Crystals that contain gallium: estimated Vickers hardness and Poisson's ratio

The table lists estimated Vickers hardness and Poisson's ratio for 12 crystals that contain gallium. All values were calculated with PET-OMAD-S in UPET 0.3.1.

| crystal | structure | estimated Vickers hardness (GPa) | Poisson's ratio |
|---|---|---|---|
| Ga4AsP3 | P-4m2 | 6.54 | 0.256 |
| Ga2AsP | Pmn2_1 | 6.11 | 0.257 |
| Ga7As5P2 | R3m | 5.81 | 0.260 |
| Ga3As2P | I-4m2 | 5.81 | 0.263 |
| AlGaSbAs | Pc | 4.71 | 0.265 |
| Ga4InAs2P3 | Cm | 5.60 | 0.272 |
| AlGa4InN6 | P3 | 13.79 | 0.275 |
| AlGa2InAs4 | I-42m | 4.82 | 0.278 |
| Al3Ga2InAs4P2 | P1 | 5.35 | 0.278 |
| GaInAsP | P-4m2 | 4.93 | 0.282 |
| AlGa4P4N | R3m | 6.86 | 0.285 |
| Ga5As2PN2 | R3m | 6.06 | 0.308 |

In this table, the estimated Vickers hardness and the Poisson's ratio show no clear relation. The highest estimated Vickers hardness in the table is that of AlGa4InN6, 13.79 GPa. The lowest is that of AlGaSbAs, 4.71 GPa. Consider the 3 crystals that contain nitrogen. Their estimated Vickers hardness averages 8.90 GPa. The remaining crystals average 5.52 GPa.